VASP 6.6.1 calculations at the LDA level gave the work function and density of states near the Fermi level of 12 sheets that contain tellurium shown in the table. Before the calculations, the structures were relaxed using PBE+D3(BJ).

| crystal | form | work function (eV) | DOS within 0.2 eV of the Fermi level (states/eV per atom) |
|---|---|---|---|
| SnTeS | 2 layers | 5.66 | 0.4 |
| HfTeS | parallel, S over a hollow | 5.50 | 0.4 |
| In2Te3 | 2 layers | 5.43 | 0.4 |
| ZrTi2SnTe8 | single layer | 5.21 | 0.5 |
| NbWTe4 | single layer | 5.18 | 0.7 |
| HfTeSe | 2 layers | 5.17 | 0.2 |
| ZrTe2 | 3 layers | 5.16 | 0.3 |
| ZrHf2Te3Se3 | single layer | 5.15 | 0.2 |
| LaYTe6 | 2 layers | 5.11 | 0.2 |
| WMoTe4 | 2 layers | 4.65 | 0.3 |
| WTe2 | 2 layers | 4.62 | 0.2 |
| CuTe | single layer | 4.57 | 0.3 |

The density of states near the Fermi level and the work function tend to increase together: crystals with a higher density of states near the Fermi level mostly have a larger work function. WMoTe4 has a higher density of states near the Fermi level than HfTeSe (0.3 states/eV per atom against 0.2 states/eV per atom), but its work function is smaller (4.65 eV against 5.17 eV). CuTe and ZrHf2Te3Se3 form another exception. Although CuTe has a higher density of states near the Fermi level than ZrHf2Te3Se3 (0.3 states/eV per atom and 0.2 states/eV per atom), the work function of CuTe (4.57 eV) is smaller than that of ZrHf2Te3Se3 (5.15 eV). The 3 crystals that contain tungsten have a mean work function of 4.82 eV. For the others, the mean is 5.22 eV.